The following table gives calculated values for the volume per atom and maximum zone-centre phonon frequency without LO shift of 17 crystals of four elements. All values come from rigid-ion Morse calculations performed in LAMMPS.

| crystal | volume per atom (Å³) | max. phonon at Γ, no LO shift (cm⁻¹) |
|---|---|---|
| Sr2Li2Mg2O5 (P-3m1) | 11.654 | 730 |
| BaCaZr2O6 (Fm-3m) | 14.420 | 977 |
| MgCoGeO4 (Imma) | 10.498 | 835 |
| ZrSi2GeO8 (I-4) | 9.870 | 1003 |
| SrAl2SnO6 (Imm2) | 10.546 | 872 |
| Mg3ZnSn2O8 (R-3m) | 11.508 | 833 |
| Sc2ZnSiO6 (P-6m2) | 11.164 | 985 |
| Ba4ZrSn3O12 (Im-3m) | 14.224 | 817 |
| MgZr4ZnO10 (Amm2) | 13.771 | 901 |
| MgTiGeO5 (Amm2) | 11.194 | 893 |
| Ba3Zr2SnO9 (Cmmm) | 14.534 | 855 |
| SiGeSn2O8 (R3m) | 23.594 | 1038 |
| Ca2ZrSnO6 (P4/mmm) | 13.502 | 979 |
| MgZn3GeO6 (R3m) | 11.074 | 831 |
| Ba3SrSn2O8 (Amm2) | 16.049 | 818 |
| CaZr2ZnO6 (P4/mmm) | 14.031 | 926 |
| Mg4SiSnO8 (P3m1) | 11.658 | 888 |

Within this set, the volume per atom does not follow the maximum zone-centre phonon frequency without LO shift in any recognizable way. Averaged over the 4 crystals that contain silicon, the maximum zone-centre phonon frequency without LO shift is 978 cm⁻¹. For the remaining crystals the average is 867 cm⁻¹. Among the crystals in the table, SiGeSn2O8 has the highest maximum zone-centre phonon frequency without LO shift, at 1038 cm⁻¹, while Sr2Li2Mg2O5 has the lowest, at 730 cm⁻¹.